Here are the density of states near the Fermi level and Fermi velocity I calculated for 14 crystals of the CsCl type, using WC as implemented in Elk 10.4.9. The geometries come from an earlier relaxation with r2SCAN, not from these calculations.

```json
[
  {"crystal": "CuPd", "DOS within 0.2 eV of the Fermi level (states/eV per atom)": 1.01, "mean Fermi velocity (×10⁵ m/s)": 3.0},
  {"crystal": "VRu", "DOS within 0.2 eV of the Fermi level (states/eV per atom)": 1.67, "mean Fermi velocity (×10⁵ m/s)": 3.0},
  {"crystal": "ThLa", "DOS within 0.2 eV of the Fermi level (states/eV per atom)": 2.25, "mean Fermi velocity (×10⁵ m/s)": 3.3},
  {"crystal": "LaIn", "DOS within 0.2 eV of the Fermi level (states/eV per atom)": 0.62, "mean Fermi velocity (×10⁵ m/s)": 3.4},
  {"crystal": "AlIr", "DOS within 0.2 eV of the Fermi level (states/eV per atom)": 0.32, "mean Fermi velocity (×10⁵ m/s)": 4.1},
  {"crystal": "LaZn", "DOS within 0.2 eV of the Fermi level (states/eV per atom)": 1.07, "mean Fermi velocity (×10⁵ m/s)": 4.1},
  {"crystal": "LaAl", "DOS within 0.2 eV of the Fermi level (states/eV per atom)": 0.44, "mean Fermi velocity (×10⁵ m/s)": 4.3},
  {"crystal": "CsK", "DOS within 0.2 eV of the Fermi level (states/eV per atom)": 1.02, "mean Fermi velocity (×10⁵ m/s)": 4.4},
  {"crystal": "VCr", "DOS within 0.2 eV of the Fermi level (states/eV per atom)": 0.95, "mean Fermi velocity (×10⁵ m/s)": 4.7},
  {"crystal": "VRe", "DOS within 0.2 eV of the Fermi level (states/eV per atom)": 0.49, "mean Fermi velocity (×10⁵ m/s)": 5.1},
  {"crystal": "VMo", "DOS within 0.2 eV of the Fermi level (states/eV per atom)": 0.69, "mean Fermi velocity (×10⁵ m/s)": 6.6},
  {"crystal": "AlNi", "DOS within 0.2 eV of the Fermi level (states/eV per atom)": 0.41, "mean Fermi velocity (×10⁵ m/s)": 7.0},
  {"crystal": "AlPd", "DOS within 0.2 eV of the Fermi level (states/eV per atom)": 0.32, "mean Fermi velocity (×10⁵ m/s)": 9.8},
  {"crystal": "ZnCu", "DOS within 0.2 eV of the Fermi level (states/eV per atom)": 0.25, "mean Fermi velocity (×10⁵ m/s)": 12.9}
]
```

Of all the crystals in the table, ThLa has the highest density of states near the Fermi level, at 2.25 states/eV per atom, while ZnCu has the lowest, at 0.25 states/eV per atom. The density of states near the Fermi level and the Fermi velocity broadly run against each other here, so that a higher density of states near the Fermi level usually comes with a lower Fermi velocity. VMo and AlIr go against the trend. With a density of states near the Fermi level of 0.69 states/eV per atom, VMo lies above AlIr at 0.32 states/eV per atom, while its Fermi velocity is higher, at 6.6 ×10⁵ m/s against 4.1 ×10⁵ m/s. I also found CsK and LaIn running the other way. The density of states near the Fermi level of CsK is higher than that of LaIn, 1.02 states/eV per atom versus 0.62 states/eV per atom, and yet the Fermi velocity of CsK is higher, at 4.4 ×10⁵ m/s versus 3.4 ×10⁵ m/s. If you separate out the 4 crystals that contain aluminium, their mean density of states near the Fermi level is 0.37 states/eV per atom, against 1.00 states/eV per atom for the remaining ones.